r2SCAN calculations with the unnamed plane-wave code were performed for 10 point defects in crystals that contain rhodium, and the resulting outward shift of the neighbours, defect formation energy and maximum shift of a host atom are given in the table.

\begin{tabular}{lrrrrr}
\hline
crystal & crystal structure & defect & mean outward shift of neighbours (Å) & defect formation energy (eV) & max. shift of a host atom (Å) \\
\hline
HfRh3 & Cu3Au type & Rh vacancy, cell of 31 atoms & -0.01 & 1.58 & 0.043 \\
LaLuRh6B4 & P6/mmm & B vacancy (site 2 of 2), cell of 35 atoms & 0.11 & 0.71 & 0.135 \\
AlRh & CsCl type & Al-on-Rh antisite, cell of 32 atoms & 0.06 & 5.23 & 0.058 \\
LaRh3B2 & P6/mmm & La-on-Rh antisite, cell of 36 atoms & 0.30 & 3.38 & 0.911 \\
RhRu3 & P-6m2 & Ru-on-Rh antisite, cell of 36 atoms & -0.01 & -0.06 & 0.015 \\
CuRh2Se4 & spinel & Se vacancy, cell of 27 atoms & 0.17 & 2.19 & 0.487 \\
Zr2Rh & I4/mcm & Rh vacancy, cell of 23 atoms & -0.02 & 3.06 & 0.032 \\
ThAlRh & P-62m & Th vacancy, cell of 26 atoms & -0.02 & 3.90 & 0.160 \\
Na2LiRh3O6 & C2/m & Na vacancy, cell of 35 atoms & 0.03 & 2.61 & 0.442 \\
ScRh & CsCl type & Rh vacancy, cell of 31 atoms & -0.04 & 2.53 & 0.039 \\
\hline
\end{tabular}

A larger outward shift of the neighbours is generally accompanied by a larger maximum shift of a host atom, although the trend is not strict. This tendency is not followed by the Rh vacancy in HfRh3 and the Th vacancy in ThAlRh. Although the outward shift of the neighbours of the Rh vacancy in HfRh3 is larger (-0.01 Å against -0.02 Å), its maximum shift of a host atom of 0.043 Å is smaller than the 0.160 Å of the Th vacancy in ThAlRh. The outward shifts of the neighbours range from -0.04 Å for the Rh vacancy in ScRh to 0.30 Å for the La-on-Rh antisite in LaRh3B2. The defects considered are neutral, and the pure elements serve as reference for the exchanged atoms in their energies.